Using Quantum ESPRESSO with PBEsol, we computed mean nearest-neighbour distance and Drude plasma energy for 19 crystals that contain indium. The values follow.

```
crystal               mean nearest-neighbour distance (Å)  Drude plasma energy (eV)
Ti2InN (R3m)                                        2.295                      3.23
Mg2InN (R-3m)                                       2.395                      5.03
LiIn2Pd (Heusler)                                   2.817                      6.86
TiIn2 (I4/mmm)                                      2.927                      3.28
GaInSbN (R3m)                                       2.181                      3.00
InPt3 (Cu3Au type)                                  2.820                      4.96
Zr2TiIn (P4/mmm)                                    3.006                      4.23
In2Au (antifluorite)                                2.829                      7.44
Li3In2 (R-3m)                                       2.820                      5.42
InCd2N (R-3m)                                       2.515                      5.18
InCu (P4/nmm)                                       2.636                      9.79
ScIn3 (Cu3Au type)                                  3.149                      6.20
InBP2 (R-3m)                                        2.364                      8.74
Zn2InN (R-3m)                                       2.319                      5.23
GaInP2 (R-3m)                                       2.597                      7.05
Li2InPd (F-43m)                                     2.731                      7.23
AlInP2 (R-3m)                                       2.580                      5.51
InCu2N (R-3m)                                       2.236                      6.58
InAu3 (Pmm2)                                        2.878                      7.57
```

Sorting by the mean nearest-neighbour distance gives no clear trend in the Drude plasma energy.